## Exercise: comparing minimum direct gap and formation energy across crystals that contain caesium

The table below lists the minimum direct gap and formation energy of 14 crystals that contain caesium, all calculated with PBE in GPAW.

```
crystal	structure	minimum direct gap (eV)	formation energy (eV/atom)
CsLaNF	R3m	1.526	-1.78
Cs2SrPbCl6	P4/mmm	2.748	-1.96
CsFeTe2	C2/c	0.575	-0.53
CsInCl2	Cmcm	1.969	-1.39
CsLiBr2	P4/mmm	3.143	-1.49
CsCuCl2	Cmcm	1.870	-1.22
CsAgCl2	Cmcm	2.617	-1.26
Cs2TlBiBr6	Fm-3m	1.697	-1.33
CsBC7	Amm2	0.470	-0.21
Cs2Pb2I3F3	Pmm2	2.612	-1.75
CsGaBrF2	Imm2	3.179	-2.06
Cs3BiSbCl9	P3m1	2.855	-1.52
Cs2InSbBrCl5	I4mm	0.933	-1.39
Cs2TlBiCl6	Fm-3m	2.159	-1.49
```

The minimum direct gap ranges from 0.470 eV for CsBC7 up to 3.179 eV for CsGaBrF2. Here the two properties run against each other: where the minimum direct gap is larger, the formation energy is usually lower. Compare CsAgCl2 and CsLaNF. CsAgCl2 has the larger minimum direct gap, 2.617 eV against 1.526 eV. But its formation energy, −1.26 eV/atom, is higher than the −1.78 eV/atom of CsLaNF. The same kind of exception turns up again for CsCuCl2 and Cs2InSbBrCl5. Here CsCuCl2 has the larger minimum direct gap, 1.870 eV against 0.933 eV for Cs2InSbBrCl5, yet its formation energy of −1.22 eV/atom is higher than the −1.39 eV/atom found for Cs2InSbBrCl5.